# Crystals that contain selenium: band gap, Debye temperature and volume per atom

The table below lists the band gap, Debye temperature and volume per atom of 12 crystals that contain selenium, all calculated with r2SCAN in the unnamed code.

\begin{tabular}{lrrr}
\hline
crystal & band gap (eV) & elastic Debye temperature (K) & volume per atom (Å³) \\
\hline
ZnAlSeN (R3m) & 0.0 & 454 & 15.567 \\
Ti5Se4 (I4/m) & 0.0 & 356 & 18.200 \\
FeCu3Se2S2 (P-42m) & 0.0 & 249 & 19.949 \\
PdSe2 (Pa-3) & 0.0 & 182 & 20.210 \\
Hf5Se4 (I4/m) & 0.0 & 263 & 21.189 \\
Zr5Se4 (I4/m) & 0.0 & 275 & 22.234 \\
KInSe2 (R-3m) & 1.7 & 236 & 27.358 \\
Hg5Se2S3 (I-4m2) & 0.0 & 151 & 27.405 \\
Pb3SeS2 (P-3m1) & 0.7 & 221 & 27.562 \\
Mg2Cd3Se5 (I-4m2) & 1.8 & 206 & 27.785 \\
SnPb2Se3 (P-3m1) & 0.3 & 218 & 28.770 \\
Ge3SnSe8 (C2) & 1.9 & 169 & 29.339 \\
\hline
\end{tabular}

The highest Debye temperature in the table belongs to ZnAlSeN (454 K), the lowest to Hg5Se2S3 (151 K). Crystals with a higher Debye temperature tend to have a smaller volume per atom, although the trend is not without exceptions.

An exception is found in KInSe2 and PdSe2, where the crystal with the higher Debye temperature, KInSe2 (236 K against 182 K), has the larger volume per atom, 27.358 Å³ against 20.210 Å³. Only one element differs between the members of the series Ti5Se4 356 K, Zr5Se4 275 K, Hf5Se4 263 K, moving down a group, and the Debye temperature decreases throughout.